## Crystals with the rock-salt structure: calculated band gaps

For 8 crystals with the rock-salt structure, the table gives the band gaps as we calculate them with G0W0@PBE, using VASP. Before these calculations, LDA relaxes all crystal structures. The formula alone gives the mean atomic mass, so this column is not a calculated result.

```
crystal,mean atomic mass (u),band gap (eV)
AgI,117.39,1.12
AgCl,71.66,2.06
BaS,84.70,3.43
MgO,20.15,7.64
RbF,52.23,9.26
KF,29.05,10.29
NaF,20.99,11.10
LiF,12.97,14.29
```

Of all entries, LiF shows the largest band gap (14.29 eV) and AgI the smallest band gap (1.12 eV). We see band gap and mean atomic mass move in opposite directions in most rows: a crystal with a larger band gap usually has a lower mean atomic mass.

The tendency does not hold for KF and MgO. Although KF has the larger band gap of the two, 10.29 eV against 7.64 eV, its mean atomic mass of 29.05 u is higher than the 20.15 u of MgO. Going down the group in the series LiF 14.29 eV, NaF 11.10 eV, KF 10.29 eV, RbF 9.26 eV, the band gap decreases at every step.